The table below lists the defect formation energy and gap between filled and empty levels of 9 nitrogen interstitials in crystals that contain nitrogen, all calculated with PBEsol in GPAW 26.7.0.

| crystal | crystal structure | defect | defect formation energy (eV) | gap between filled and empty levels (eV) |
|---|---|---|---|---|
| Sc4AlN5 | C2/m | N interstitial, cell of 31 atoms | 2.94 | 0.00 |
| B2PN | Cm | N interstitial, cell of 37 atoms | 2.50 | 0.00 |
| YSc3AlN5 | Cm | N interstitial, cell of 31 atoms | 1.78 | 0.00 |
| Ge3Sn3N8 | R-3m | N interstitial, cell of 29 atoms | 3.39 | 0.00 |
| SiGeSnN4 | Pm | N interstitial, cell of 29 atoms | 2.57 | 0.00 |
| YScInN3 | P3m1 | N interstitial, cell of 25 atoms | 2.64 | 0.00 |
| YScIn2N4 | Pmmm | N interstitial, cell of 33 atoms | 2.04 | 0.00 |
| Ge3N4 | P6_3/m | N interstitial, cell of 43 atoms | 4.40 | 0.71 |
| Si4SeN4O | Cm | N interstitial, cell of 31 atoms | 3.98 | 0.96 |

Going up in defect formation energy, the gap between filled and empty levels mostly goes up as well: a higher defect formation energy tends to come with a larger gap between filled and empty levels. The N interstitial in Ge3N4 doesn't fit that tendency. Its defect formation energy is higher than that of the N interstitial in Si4SeN4O (4.40 eV against 3.98 eV), yet its gap between filled and empty levels is smaller (0.71 eV against 0.96 eV). Averaged over the 3 crystals that contain yttrium, the defect formation energy is 2.15 eV, compared with 3.30 eV for the others.